This table reports calculated formation energy, minimum direct gap and mean nearest-neighbour distance for 11 crystals of space group Cm. The calculations used PBEsol in GPAW.

```
crystal       formation energy (eV/atom)  minimum direct gap (eV)  mean nearest-neighbour distance (Å)
WMo2TeO12                        -1.7376                     0.79                                1.806
NaPTeH2O3                        -1.3522                     2.90                                1.528
Mg3HgTeS3                        -0.9959                     1.01                                2.512
Na2ZnSnSe3S                      -0.7211                     0.59                                2.544
ZnCd3Se2S2                       -0.6245                     0.87                                2.452
Zn2Be2Te3S                       -0.4782                     1.28                                2.330
Al2B3P5                          -0.2844                     0.64                                2.051
Al3In2Sb2P3                      -0.2489                     0.97                                2.468
Ge3Sn2Te3S2                      -0.2375                     0.22                                2.752
In4AsP3                          -0.2077                     0.38                                2.552
Ge2Bi2Te3Se2                     -0.1565                     0.25                                2.763
```

In most cases, the mean nearest-neighbour distance is smaller where the minimum direct gap is larger. The tendency does not hold for Mg3HgTeS3 relative to Al2B3P5: with 1.01 eV against 0.64 eV, Mg3HgTeS3 has the larger minimum direct gap, but its mean nearest-neighbour distance of 2.512 Å is larger than that of Al2B3P5, 2.051 Å.